## Calculated elastic constant C11 and bulk modulus for crystals of space group R3

Here we collect 18 crystals of space group R3. For each, the elastic constant C11 and bulk modulus were calculated with PET-MAD-S 1.6, using UPET 0.3.1.

| crystal | C11 (GPa) | bulk modulus (GPa) |
|---|---|---|
| K6NbAsSe8 | 23 | 17 |
| AlGa5As6 | 125 | 66 |
| CuAuSn2 | 110 | 83 |
| Cu3Au2PdSn6 | 112 | 85 |
| InB2P3 | 197 | 92 |
| Ru4SiPb3 | 179 | 114 |
| Zr3Ge3N8 | 222 | 123 |
| Al3Pd4Sn | 215 | 139 |
| Ga3Pd4Si | 197 | 139 |
| Ru4SiSn3 | 242 | 147 |
| Ru4SiGe3 | 263 | 155 |
| Ru4Si3Ge | 266 | 159 |
| Zr3Si3N8 | 281 | 167 |
| MgCdGe2O6 | 354 | 174 |
| LuGaIn2O6 | 307 | 177 |
| Ta3W4 | 307 | 193 |
| AlGaIn2O6 | 360 | 202 |
| Ga2BN3 | 422 | 238 |

Ga2BN3 has the highest bulk modulus of the table, 238 GPa. At the other end is K6NbAsSe8, with 17 GPa. There is a general tendency for the elastic constant C11 to be higher in crystals whose bulk modulus is higher. Compare Ga3Pd4Si with Zr3Ge3N8. Although the bulk modulus of Ga3Pd4Si (139 GPa) is higher than that of Zr3Ge3N8 (123 GPa), the elastic constant C11 of Ga3Pd4Si (197 GPa) is lower than that of Zr3Ge3N8 (222 GPa).